**A table of band gaps for crystals that contain caesium**

We report the band gaps of 7 crystals that contain caesium, calculated at the RPBE level with SIESTA. Before the present calculations, each structure was relaxed with PBE. No calculation enters the mean atomic mass, which is fixed by the formula.

| crystal | structure | band gap (eV) | mean atomic mass (u) |
|---|---|---|---|
| Cs2ZrAsP | Immm | 0.0 | 92.6 |
| CsSnICl2 | P4/mmm | 0.5 | 89.9 |
| CsSnBrCl2 | P4/mmm | 0.7 | 80.5 |
| Cs3RbCl4 | Cmmm | 5.2 | 78.2 |
| CsTiTlAgF6 | F-43m | 0.0 | 60.7 |
| Cs2TiAgF6 | Fm-3m | 0.0 | 53.6 |
| CsLaNb2O7 | P4/mmm | 1.5 | 51.8 |

Crystals that contain chlorine (3 in total) have a mean band gap of 2.1 eV, against 0.4 eV for the others. Within this table, band gap gives little indication of mean atomic mass.